Calculated net spin moment per atom and Fermi velocity for crystals with the half-Heusler structure that contain bismuth

Below are calculated values of the net spin moment per atom and Fermi velocity for 7 crystals with the half-Heusler structure that contain bismuth. The method throughout was PBEsol, run in VASP 6.6.1.

| crystal | net moment per atom (μB) | mean Fermi velocity (×10⁵ m/s) |
|---|---|---|
| CeCuBi | 0.1 | 1.0 |
| CePtBi | 0.3 | 0.6 |
| LiCeBi | 0.4 | 1.0 |
| TmNiBi | 0.6 | 0.7 |
| ErNiBi | 0.9 | 1.0 |
| MgMnBi | 1.2 | 2.5 |
| LiTbBi | 1.9 | 0.5 |

The highest Fermi velocity in the table belongs to MgMnBi (2.5 ×10⁵ m/s), and the lowest to LiTbBi (0.5 ×10⁵ m/s). Fermi velocity and net spin moment per atom do not appear to be connected in any clear way across these crystals.